For 10 point defects in crystals that contain oxygen, the gap between filled and empty levels and maximum shift of a host atom were calculated with PBEsol using GPAW. The results are given in the table below.

```
crystal    crystal structure                                                                      defect  gap between filled and empty levels (eV)  max. shift of a host atom (Å)
Na14Mn2O9                P-3                                  Na vacancy (site 3 of 3), cell of 24 atoms                                       0.0                          0.639
TiO2                P4_2/mnm                                            O interstitial, cell of 25 atoms                                       2.1                          0.874
Si3SnO8                 Cmmm                                  O vacancy (next to 3 Si), cell of 23 atoms                                       2.2                          0.124
GeSnO4               P-42_1m                                            H interstitial, cell of 25 atoms                                       0.0                          0.354
Al3InO6                   R3                                  Al vacancy (site 2 of 3), cell of 39 atoms                                       0.0                          0.275
SnSiO4                  Cmmm  Sn-on-Si antisite, +1% biaxial strain in the (001) plane, cell of 24 atoms                                       2.2                          0.207
Zn4SiGeO8                I-4                                  O vacancy (next to 1 Si), cell of 27 atoms                                       2.4                          0.352
In2CdO4               spinel                                         In-on-Cd antisite, cell of 28 atoms                                       0.0                          0.070
AlInCu2O4              P-3m1                                         In-on-Al antisite, cell of 32 atoms                                       0.7                          0.159
WMoO6                   P4cc                                                 W vacancy, cell of 31 atoms                                       0.0                          0.197
```

The maximum shift of a host atom ranged from 0.070 Å for the In-on-Cd antisite in In2CdO4 to 0.874 Å for the O interstitial in TiO2. In this set of crystals, the maximum shift of a host atom varied without any apparent dependence on the gap between filled and empty levels. A mean maximum shift of a host atom of 0.168 Å was found for the 3 crystals that contain indium, against 0.392 Å for the others.